Crystals that contain silicon, calculated band gaps

The table lists 19 crystals that contain silicon with their band gaps, calculated with mBJ in VASP. Prior to these calculations, all structures had been relaxed with r2SCAN. The column of mean atomic mass was obtained from the formula alone.

\begin{tabular}{lrrr}
\hline
crystal & structure & mean atomic mass (u) & band gap (eV) \\
\hline
LiSiBO4 & I-4 & 15.7 & 9.2 \\
SiO2 & fluorite & 20.0 & 3.5 \\
Mg2SiO4 & Pnma & 20.1 & 7.2 \\
TiSi3O8 & Cmmm & 21.7 & 3.1 \\
Si2GeC5 & Cm & 23.6 & 2.0 \\
Na2ZnSiO4 & Pc & 25.4 & 6.1 \\
ZrSi4C5 & R3m & 26.4 & 1.2 \\
ZrSi2O6 & C222 & 27.0 & 6.4 \\
Si2SnO6 & C222 & 30.1 & 5.8 \\
Si2GeSnO8 & Pm & 31.3 & 4.1 \\
HfSi2GeO8 & P-1 & 36.3 & 4.6 \\
SiGe7Sn2C10 & C2 & 44.7 & 2.2 \\
Si3As3N & P6\_3/m & 46.1 & 0.7 \\
Zn2Ag4Si2S5O3 & P1 & 51.7 & 2.2 \\
Cu2HgSiO4 & Pmn2\_1 & 52.5 & 0.0 \\
SiPbO3 & cubic perovskite & 56.7 & 2.3 \\
K6Au2Si5Ge3 & Pm & 61.7 & 1.2 \\
RuSi & P2\_13 & 64.6 & 0.2 \\
CaAu2SiS4 & I222 & 73.8 & 1.8 \\
\hline
\end{tabular}

The band gap ranges from 0.0 eV for Cu2HgSiO4 to 9.2 eV for LiSiBO4. The band gap and the mean atomic mass tend to move in opposite directions.

HfSi2GeO8 and Si2GeC5 run against this. HfSi2GeO8 has the larger band gap (4.6 eV against 2.0 eV), but its mean atomic mass, 36.3 u, is higher than the 23.6 u of Si2GeC5. Mean band gap: 4.5 eV for the 12 crystals that contain oxygen, 1.3 eV for all others.